Computed volume per atom and density of crystals of space group Cmcm that contain palladium

This log entry collects the volume per atom and density of 6 crystals of space group Cmcm that contain palladium, calculated at the PBE level in VASP. Mean atomic mass comes from the chemical formula, not from the calculations.

| crystal | volume per atom (Å³) | mean atomic mass (u) | density (g/cm³) |
|---|---|---|---|
| KPd | 32.67 | 72.76 | 3.7 |
| PdSn2Se5 | 28.57 | 92.34 | 5.4 |
| NaPd | 19.31 | 64.70 | 5.6 |
| ZrPd2Se5 | 24.94 | 87.36 | 5.8 |
| PdC | 11.28 | 59.22 | 8.7 |
| Pd | 15.35 | 106.42 | 11.5 |

As a rule, though with exceptions, the volume per atom is smaller in crystals whose density is higher. Compared with NaPd, ZrPd2Se5 has a higher density, 5.8 g/cm³ against 5.6 g/cm³, and nevertheless a larger volume per atom, 24.94 Å³ against 19.31 Å³. Density of ZrPd2Se5 exceeds that of NaPd even with a larger volume per atom, because its atoms weigh more on average, 87.36 u compared with 64.70 u.